## Ionisation energy, minimum direct gap and electron affinity for a set of films with (110) faces

Below are the ionisation energy, minimum direct gap and electron affinity of 9 films with (110) faces. All values come from calculations with PBE0@PBE in GPAW. All crystal structures had first been relaxed with PBEsol, and the calculations start from these.

```
crystal        crystal structure                     film  ionisation energy (eV)  minimum direct gap (eV)  electron affinity (eV)
AlAs(110)                      –  14 Å, As at the surface                     6.1                     2.72                   3.987
Cs2PtBr6(110)              Fm-3m                    3.8 Å                     7.5                     3.74                   3.833
InAlN2(110)                I-42d                   10.0 Å                     6.5                     3.00                   3.743
InP(110)             zinc blende                   10.4 Å                     5.9                     2.43                   3.624
GaN(110)                       –  11 Å, Ga at the surface                     7.0                     3.51                   3.528
CdTe(110)            zinc blende                   11.5 Å                     6.0                     2.73                   3.318
AlN(110)               rock salt                    5.7 Å                     5.9                     2.75                   3.170
SiC(110)             zinc blende         15.4 Å, H-capped                     6.0                     3.27                   2.808
NaC(110)                I4_1/acd                    9.5 Å                     6.2                     5.33                   0.915
```

As a tendency, a larger minimum direct gap goes with a higher ionisation energy. A few crystals may depart from it. Compare AlN(110) with AlAs(110): the minimum direct gap is larger for AlN(110) (2.75 eV) than for AlAs(110) (2.72 eV), while the ionisation energy of AlN(110) (5.9 eV) is lower than that of AlAs(110) (6.1 eV). This is an exception to the tendency.